We calculate the density of states near the Fermi level, mean nearest-neighbour distance and surface energy of 13 films with (11-20) faces with PBEsol, using VASP, and collect the results in the table below.

| crystal | crystal structure | film | DOS within 0.2 eV of the Fermi level (states/eV per atom) | mean nearest-neighbour distance (Å) | surface energy (J/m²) |
|---|---|---|---|---|---|
| MgBi(11-20) | WC type | 9.1 Å | 0.3 | 3.01 | 0.3 |
| CrCdSe2(11-20) | R3m | 6.2 Å | 0.4 | 2.48 | 0.4 |
| AlInSbAs(11-20) | R3m | 7.8 Å | 0.3 | 2.65 | 0.4 |
| TaInSe2(11-20) | P-6m2 | 10.2 Å | 0.4 | 2.63 | 0.9 |
| BaPdAs(11-20) | P-6m2 | 6.5 Å | 1.1 | 2.72 | 0.9 |
| MgCu3(11-20) | R-3m | 4.1 Å | 0.4 | 2.47 | 1.2 |
| Al3NiCu(11-20) | P3m1 | 4.1 Å | 0.5 | 2.42 | 1.6 |
| Ni2Ge(11-20) | P6_3/mmc | 6.0 Å | 0.7 | 2.38 | 1.6 |
| TaNbC2(11-20) | P-6m2 | 6.0 Å | 0.4 | 2.10 | 2.7 |
| TaNbN(11-20) | P3m1 | 4.6 Å | 0.8 | 2.06 | 2.9 |
| ZrNbC2(11-20) | R-3m | 8.0 Å | 0.3 | 2.17 | 3.4 |
| NbWC(11-20) | P3m1 | 4.6 Å | 0.9 | 2.07 | 3.5 |
| Re(11-20) | hcp | 4.1 Å | 1.2 | 2.52 | 3.7 |

Sorting by mean nearest-neighbour distance, we find that the surface energy mostly falls as the mean nearest-neighbour distance rises. Re(11-20) departs from this tendency. Its mean nearest-neighbour distance is larger than that of Ni2Ge(11-20) (2.52 Å against 2.38 Å), but its surface energy is higher (3.7 J/m² against 1.6 J/m²). TaInSe2(11-20) and CrCdSe2(11-20) also depart from the tendency. TaInSe2(11-20) has the larger mean nearest-neighbour distance of the two, at 2.63 Å against 2.48 Å, yet its surface energy of 0.9 J/m² is higher than the 0.4 J/m² of CrCdSe2(11-20). The mean nearest-neighbour distance is largest for MgBi(11-20), at 3.01 Å, and smallest for TaNbN(11-20), at 2.06 Å.